This entry collects calculated values of the effective electron mass, formation energy, effective hole mass and Poisson's ratio for 7 crystals of space group P-43m. All calculations were carried out in VASP at the r2SCAN level.

| crystal | electron mass (mₑ) | formation energy (eV/atom) | hole mass (mₑ) | Poisson's ratio |
|---|---|---|---|---|
| Ag4Br3Cl | 0.26 | −0.5250 | 0.7 | 0.47 |
| Mg4TeSe3 | 0.26 | −1.3491 | 0.5 | 0.34 |
| Sr4H7F | 0.58 | −1.0878 | 0.5 | 0.22 |
| B4PN3 | 0.35 | −0.6328 | 0.4 | 0.14 |
| Cd4SeS3 | 0.13 | −0.7797 | 0.3 | 0.37 |
| B4AsP3 | 0.31 | −0.3851 | 0.3 | 0.12 |
| Cd4Se3S | 0.10 | −0.7585 | 0.3 | 0.37 |

Crystals with a larger effective electron mass tend, on the whole, to have a lower Poisson's ratio. The tendency does not hold for Sr4H7F and B4AsP3. With an effective electron mass of 0.58 mₑ, Sr4H7F exceeds B4AsP3 (0.31 mₑ) in this respect, but its Poisson's ratio of 0.22 is higher than that of B4AsP3, which is 0.12. The Poisson's ratio ranges from 0.12 for B4AsP3 to 0.47 for Ag4Br3Cl.